## Ionisation energy, mean nearest-neighbour distance and energy above the bulk of sheets that contain molybdenum, calculated values

For 7 sheets that contain molybdenum, we calculated the ionisation energy, mean nearest-neighbour distance and energy above the bulk with PBE+D3(BJ), using VASP. The results are given below.

```
crystal            form  ionisation energy (eV)  mean nearest-neighbour distance (Å)  energy above the bulk (J/m²)
V2WMoO10       2 layers                   5.879                                1.731                         0.645
ZrMo2O8        3 layers                   8.828                                1.791                         0.462
Ta2Mo2O11  single layer                   8.638                                1.814                         0.473
CdMoTeO6   single layer                   8.064                                1.877                         0.525
MoS2           5 layers                   5.223                                2.399                         0.551
Mo2SeS3    single layer                   5.699                                2.421                         0.534
MoSe2          5 layers                   4.917                                2.529                         0.567
```

The ionisation energy mostly decreases as the energy above the bulk increases. The trend does not hold for V2WMoO10 and MoS2. Although the energy above the bulk of V2WMoO10 is higher (0.645 J/m² compared with 0.551 J/m²), its ionisation energy is higher, at 5.879 eV against 5.223 eV. The energy above the bulk is highest for V2WMoO10 (0.645 J/m²) and lowest for ZrMo2O8 (0.462 J/m²).